Calculations with SevenNet-0 in SevenNet provided the surface energy and mean nearest-neighbour distance of the 8 films with (100) faces that contain oxygen listed here.

```
crystal         crystal structure    film  surface energy (J/m²)  mean nearest-neighbour distance (Å)
Al2In2S5O(100)                 C2   9.1 Å                   0.32                                2.173
HfO2(100)                P4_2/nmc   5.4 Å                   1.60                                2.140
ZrO2(100)                P4_2/mnm   9.7 Å                   1.04                                2.035
ZrTiO4(100)                  C2/m  12.1 Å                   0.74                                1.932
GeSnO4(100)                  Cmmm   9.7 Å                   1.02                                1.928
HfTiO4(100)               P-42_1m   7.1 Å                   0.93                                1.916
Ga2O3(100)                   C2/m  12.1 Å                   0.45                                1.886
SiO2(100)                  rutile   6.4 Å                   1.07                                1.743
```

The surface energy does not follow the mean nearest-neighbour distance in any clear way here. The highest surface energy belongs to HfO2(100) (1.60 J/m²). The lowest belongs to Al2In2S5O(100) (0.32 J/m²).